Calculated maximum gap near the Fermi level and outward shift of the neighbours for cadmium vacancies

This page collects the calculated maximum gap near the Fermi level and outward shift of the neighbours of 7 cadmium vacancies, obtained with PBEsol in Quantum ESPRESSO.

| crystal | crystal structure | defect | max. gap near the Fermi level (eV) | mean outward shift of neighbours (Å) |
|---|---|---|---|---|
| Ga2CdO4 | spinel | Cd vacancy, cell of 27 atoms | 1.6 | 0.04 |
| MgZnCdO3 | P3m1 | Cd vacancy, cell of 23 atoms | 1.4 | 0.09 |
| BaCdPF | P4/nmm | Cd vacancy, cell of 31 atoms | 1.2 | 0.04 |
| MgZnCd3Te5 | Cm | Cd vacancy (site 2 of 3), cell of 29 atoms | 1.0 | -0.31 |
| Cd5Te4Se | R3m | Cd vacancy (site 3 of 5), cell of 29 atoms | 0.7 | -0.08 |
| CdTe | wurtzite | Cd vacancy, cell of 35 atoms | 0.7 | -0.29 |
| Cd2TeSe | P3m1 | Cd vacancy (next to 3 Se and 1 Te), cell of 35 atoms | 0.5 | -0.16 |

Of all entries, the Cd vacancy in MgZnCdO3 has the largest outward shift of the neighbours (0.09 Å) and the Cd vacancy in MgZnCd3Te5 the smallest outward shift of the neighbours (-0.31 Å). Outward shift of the neighbours and maximum gap near the Fermi level mostly rise together: a larger outward shift of the neighbours usually means a larger maximum gap near the Fermi level. The Cd vacancy in Cd2TeSe goes against this: its outward shift of the neighbours is larger than that of the Cd vacancy in MgZnCd3Te5 (-0.16 Å against -0.31 Å), yet its maximum gap near the Fermi level is smaller (0.5 eV against 1.0 eV). Averaged over the 4 crystals that contain tellurium, the outward shift of the neighbours is -0.21 Å. For the others it is 0.06 Å.